The mean nearest-neighbour distances of 15 crystals of space group P3m1 that contain selenium were calculated with PBEsol, using GPAW 26.7.0, and are collected in the table. The mean atomic mass is not a calculated result. It follows from the formula.

| crystal | mean atomic mass (u) | mean nearest-neighbour distance (Å) |
|---|---|---|
| BeCd3SeS3 | 65.17 | 2.40 |
| GePb2Se3 | 120.66 | 2.93 |
| GaAuSe2 | 106.16 | 2.48 |
| ZrHfGeSe6 | 90.69 | 2.69 |
| Ge2SnTe2Se | 99.69 | 2.84 |
| Cu6TeSe3S2 | 67.49 | 2.34 |
| Hg4TeSe2S | 140.00 | 2.64 |
| Cd4Hg4Te7Se | 139.01 | 2.76 |
| MgPb3Te2Se2 | 132.38 | 2.88 |
| MgHg5Te3Se3 | 137.25 | 2.70 |
| Cd2TeSe | 107.85 | 2.67 |
| Zn6TeSe4S | 72.32 | 2.43 |
| Zn3Hg3Se5S | 102.07 | 2.50 |
| MgZnTeSe | 74.06 | 2.52 |
| Zn5PbSe6 | 83.99 | 2.48 |

The extremes of mean nearest-neighbour distance are GePb2Se3 with 2.93 Å and Cu6TeSe3S2 with 2.34 Å. On the whole, the mean nearest-neighbour distance is larger where the mean atomic mass is higher. The tendency does not hold for Hg4TeSe2S and Ge2SnTe2Se. Although Hg4TeSe2S has the higher mean atomic mass of the two (140.00 u, 99.69 u), its mean nearest-neighbour distance of 2.64 Å is smaller than the 2.84 Å of Ge2SnTe2Se.